For 14 crystals of space group P3m1, the maximum zone-centre phonon frequency without LO shift, mean nearest-neighbour distance and density were calculated with PET-MAD-S 1.6 in UPET 0.3.1 and are given in the table.

```
crystal       max. phonon at Γ, no LO shift (cm⁻¹)  mean nearest-neighbour distance (Å)  density (g/cm³)
AlIn2AsN2                                      617                               2.1226              5.7
Zn5HgTe4Se2                                    227                               2.5749              6.0
Y3ScIn4B4N12                                  1057                               1.8786              5.4
Ga5GeSn2                                       271                               2.6092              5.7
TiAl2Mo                                        384                               2.7587              5.1
Hg3TeSe2                                       172                               2.7054              7.8
NbW3CN3                                        651                               2.1734             13.8
AlB2Sb3                                        583                               2.3524              5.3
Nb4P3C                                         582                               2.4373              6.6
MgZn2AsP                                       263                               2.5213              4.8
In2AsN                                         539                               2.2905              6.2
ZnPbTeSe                                       184                               2.6590              5.9
Ge2Sn9C                                        549                               2.6301              5.5
ZrSi3Ge2C2                                     839                               2.1177              4.8
```

No clear trend links the maximum zone-centre phonon frequency without LO shift to the density here. The 4 crystals that contain nitrogen have a mean density of 7.8 g/cm³. The others have a mean density of 5.8 g/cm³.